The table below lists the Poisson's ratio, volume per atom and density of 9 crystals of three elements, calculated with PBE+D4 in CP2K 2026.2.

```
crystal                    Poisson's ratio  volume per atom (Å³)  density (g/cm³)
CaCdCl4 (P2/m)                        0.29                26.126              3.1
Cd4Se3S (P-43m)                       0.37                28.117              5.3
GaInN2 (P3m1)                         0.30                13.694              6.4
Al2SbAs (P3m1)                        0.27                25.957              4.0
In2PN (Pmc2_1)                        0.32                20.387              5.6
BaLiH3 (cubic perovskite)             0.10                12.418              3.9
CaMgCl4 (C2/m)                        0.27                24.774              2.3
Al4BiSb3 (P-4m2)                      0.26                30.016              4.7
In3AsP2 (I-4m2)                       0.30                26.744              5.0
```

On the whole, the Poisson's ratio tended to be higher where the density was higher. Comparing Al4BiSb3 with CaCdCl4 gave an exception. Al4BiSb3 had a higher density, 4.7 g/cm³ against 3.1 g/cm³, and still a Poisson's ratio that was lower, 0.26 against 0.29. The Poisson's ratio ranged from 0.10 for BaLiH3 to 0.37 for Cd4Se3S.